# The electron affinity, minimum direct gap and ionisation energy of films with (11-20) faces from calculation

The following table reports calculated values of the electron affinity, minimum direct gap and ionisation energy for 12 films with (11-20) faces, obtained at the r2SCAN+rVV10 level in the unnamed code. All crystals were first relaxed at the PBEsol level, and these structures were then used throughout.

| crystal | crystal structure | film | electron affinity (eV) | minimum direct gap (eV) | ionisation energy (eV) |
|---|---|---|---|---|---|
| Zn3Hg2S5(11-20) | – | 8 Å, S at the surface | 4.28 | 1.83 | 6.1 |
| Zn3Hg2SeS4(11-20) | – | 8 Å, Se at the surface | 4.21 | 1.80 | 6.0 |
| AlInAsP(11-20) | R3m | 4.1 Å | 3.62 | 2.33 | 5.8 |
| Zn3Hg2TeS4(11-20) | – | 8 Å, Te at the surface | 3.90 | 1.86 | 5.8 |
| AlIn4As2P3(11-20) | R3m | 4.2 Å | 3.59 | 2.23 | 5.6 |
| CdHg4Te4Se(11-20) | R3m | 4.6 Å | 3.67 | 1.62 | 5.3 |
| In3AsPN(11-20) | P3m1 | 6.0 Å | 4.48 | 0.93 | 5.2 |
| Al2GaSb3(11-20) | P3m1 | 8.7 Å | 4.13 | 1.31 | 5.0 |
| GeSnPb3C3(11-20) | P3m1 | 7.9 Å | 4.51 | 0.41 | 4.9 |
| GaIn3AsN3(11-20) | P3m1 | 7.1 Å | 4.58 | 0.33 | 4.7 |
| La3YO6(11-20) | P3m1 | 3.8 Å | 1.19 | 3.23 | 4.4 |
| NaMoSO(11-20) | R3m | 6.1 Å | 2.94 | 0.48 | 3.1 |

The data suggest that the minimum direct gap is generally smaller in crystals whose electron affinity is larger. One departure from the trend concerns Zn3Hg2S5(11-20) and NaMoSO(11-20). Although the electron affinity of Zn3Hg2S5(11-20) is larger, at 4.28 eV compared with 2.94 eV, its minimum direct gap is larger, 1.83 eV against 0.48 eV. The electron affinity spans the range from 1.19 eV for La3YO6(11-20) to 4.58 eV for GaIn3AsN3(11-20).